## Computed values for crystals that contain nitrogen: density of states near the Fermi level and mean nearest-neighbour distance

The table below lists the density of states near the Fermi level and mean nearest-neighbour distance of 12 crystals that contain nitrogen, all calculated with PW91 in SIESTA 5.4.2.

```
crystal,DOS within 0.2 eV of the Fermi level (states/eV per atom),mean nearest-neighbour distance (Å)
ScN (rock salt),0.02,2.26
Al3Sb2N (I-4m2),0.18,2.37
Zr2CN (R-3m),0.26,2.33
Zr2HfCN2 (I4mm),0.26,2.29
ZnSiN2 (P-6m2),0.28,1.83
Zr4CN3 (P4/mmm),0.32,2.30
HfNb2N3 (I4/mmm),0.41,2.19
ZrWN2 (R-3m),0.48,2.22
TaNbCN (Pm),0.55,2.24
HfV2WN2 (P4mm),0.56,2.12
WN (wurtzite),0.69,2.01
MoN (P-62m),0.87,2.04
```

A higher density of states near the Fermi level usually goes together with a smaller mean nearest-neighbour distance in this table. The comparison of TaNbCN with ZnSiN2 runs against this pattern. Although TaNbCN has a higher density of states near the Fermi level (0.55 states/eV per atom versus 0.28 states/eV per atom), its mean nearest-neighbour distance of 2.24 Å is larger than that of ZnSiN2 (1.83 Å). The largest mean nearest-neighbour distance in the table belongs to Al3Sb2N (2.37 Å), while ZnSiN2 has the smallest (1.83 Å).